For this report, 14 films that contain oxygen were studied. Their electron affinity and ionisation energy, as calculated with PBEsol+D3(BJ) in SIESTA, are shown in the table. For the relaxation of the crystal structures, PBE was used, a different method from the one behind these values.

| crystal | crystal structure | film | electron affinity (eV) | ionisation energy (eV) |
|---|---|---|---|---|
| AlInCdO4(11-20) | R3m | 5.0 Å | 4.7 | 5.548 |
| GeSnO4(100) | Pmn2_1 | 4.6 Å | 6.6 | 6.720 |
| SiGeO4(001) | P2_1 | 7.1 Å | 5.2 | 7.927 |
| Zn3GeO4(11-20) | R3m | 6.8 Å | 4.4 | 5.264 |
| Al2O3(0001) | R-3c | 4.4 Å | 2.2 | 5.738 |
| Mg2ZnO3(010) | Immm | 6.4 Å | 2.4 | 4.933 |
| MgPbO2(100) | P4/nmm | 6.4 Å | 3.3 | 5.409 |
| MgBe3O4(010) | Cm | 4.3 Å | 2.1 | 5.849 |
| MgZn2CdO4(11-20) | P3m1 | 6.7 Å | 4.3 | 5.868 |
| LaSO(110) | Cmce | 8.1 Å | 1.6 | 3.569 |
| GaInO3(100) | C2/m | 19.4 Å | 5.2 | 6.618 |
| SnSiO4(100) | P-42_1m | 4.5 Å | 5.5 | 7.882 |
| AlInHgO4(11-20) | R3m | 8.4 Å | 5.1 | 6.113 |
| MgZn3O4(11-20) | P3m1 | 8.2 Å | 4.1 | 5.854 |

The ionisation energy ranges from 3.569 eV for LaSO(110) up to 7.927 eV for SiGeO4(001). When the crystals are compared, those with a larger electron affinity usually also show a higher ionisation energy, though there may be exceptions. Zn3GeO4(11-20) and MgBe3O4(010) go against this tendency. Zn3GeO4(11-20) has the larger electron affinity of the two (4.4 eV against 2.1 eV), but its ionisation energy (5.264 eV) is lower than that of MgBe3O4(010) (5.849 eV). The same kind of deviation appears for AlInCdO4(11-20) and MgZn3O4(11-20). The electron affinity of AlInCdO4(11-20) is larger (4.7 eV against 4.1 eV), while its ionisation energy, 5.548 eV, is lower than the value of 5.854 eV for MgZn3O4(11-20). SiGeO4(001) and AlInHgO4(11-20) have nearly the same electron affinity (5.2 eV and 5.1 eV), but their ionisation energy is clearly different, 7.927 eV for SiGeO4(001) and 6.113 eV for AlInHgO4(11-20).